Shear modulus, longitudinal speed of sound and effective electron mass of crystals of space group Pmm2 that contain arsenic

The table lists the shear modulus, longitudinal speed of sound and effective electron mass of 8 crystals of space group Pmm2 that contain arsenic, calculated with PBEsol in the unnamed plane-wave code.

```
crystal       shear modulus (GPa)  longitudinal speed of sound (km/s)  electron mass (mₑ)
Al2Ga4AsP5                   48.8                                 6.3               0.359
Al3BAsP3                     51.1                                 7.5               0.394
Al6Sb3AsP2                   34.5                                 5.5               0.260
Al2In2SbAsP2                 32.2                                 4.9               0.099
Al4SbAsP2                    39.0                                 6.1               0.269
Al2SbAs                      33.2                                 5.1               0.163
Al2In4AsP5                   34.9                                 5.2               0.099
GaInAsP                      36.5                                 4.8               0.032
```

Of the crystals listed, Al3BAsP3 has the largest effective electron mass (0.394 mₑ) and GaInAsP the smallest (0.032 mₑ). Crystals with a higher longitudinal speed of sound generally have a larger effective electron mass as well. Al2In4AsP5 and Al2SbAs are one exception. Al2In4AsP5 has the higher longitudinal speed of sound of the two, 5.2 km/s compared with 5.1 km/s, while its effective electron mass, 0.099 mₑ, is smaller than that of Al2SbAs, 0.163 mₑ. The 3 crystals that contain indium have a mean effective electron mass of 0.077 mₑ, the others a mean of 0.289 mₑ.